# The maximum atomic spin moment, density and formation energy of crystals of space group P4/mmm

For 10 crystals of space group P4/mmm, we collect here the maximum atomic spin moment, density and formation energy as calculated with PBEsol using GPAW.

| crystal | max. spin moment of an atom (μB) | density (g/cm³) | formation energy (eV/atom) |
|---|---|---|---|
| LaMnZn2 | 3.23 | 7.35 | 0.013 |
| TaFeSn2O6 | 2.83 | 7.72 | -1.708 |
| Fe9NiPd2 | 2.79 | 8.88 | 0.078 |
| Fe3Co4Ni5 | 2.79 | 9.04 | -0.045 |
| Fe6PdPt | 2.66 | 10.57 | 0.029 |
| Zn2FeW | 2.46 | 11.41 | 0.169 |
| Mn3Al6CoCu2 | 2.04 | 5.66 | -0.299 |
| Co7Cu | 1.71 | 9.31 | 0.070 |
| ScVZn2 | 1.28 | 6.01 | -0.077 |
| Y2CoAg | 0.68 | 7.01 | -0.241 |

The maximum atomic spin moment spans from 0.68 μB for Y2CoAg up to 3.23 μB for LaMnZn2. Knowing the density of a crystal here tells us little about its maximum atomic spin moment. Taken as a group, the 5 crystals that contain iron show a mean maximum atomic spin moment of 2.71 μB. For the remaining crystals the mean is 1.79 μB.